The table below lists the distance to the site's neighbours, maximum atomic spin moment and change in volume per atom of 10 point defects in crystals that contain niobium, calculated with PBE in Quantum ESPRESSO 7.5.

```
crystal	crystal structure	defect	mean distance to neighbours (Å)	max. spin moment of an atom (μB)	change in volume (%)
Nb	bcc	12.5% V	2.84	0.357	-2.901
TiNbRu2	Heusler	Fe-doped, cell of 32 atoms	2.66	1.977	-0.409
Ta2NbVO10	Pm	5% N	2.01	0.515	0.387
Y2TaNbO8	C2	6.25% N	1.98	0.518	0.595
TaNbO5	Pmc2_1	5% N	2.01	0.582	0.609
Li2NbBiO6	R3	Hf-doped, cell of 40 atoms	2.11	0.111	0.698
Li2TaNbO6	R-3	Sn-doped, cell of 40 atoms	2.07	0.069	1.030
TaNbCo6	P4/mmm	16.7% Cu	2.58	0.405	1.775
NaNbO3	R3c	16.7% N	2.03	0.578	1.947
Hf2NbRuO8	Cmm2	La-doped, cell of 24 atoms	2.35	0.955	4.455
```

Knowing the maximum atomic spin moment of a crystal in this table tells us little about its distance to the site's neighbours.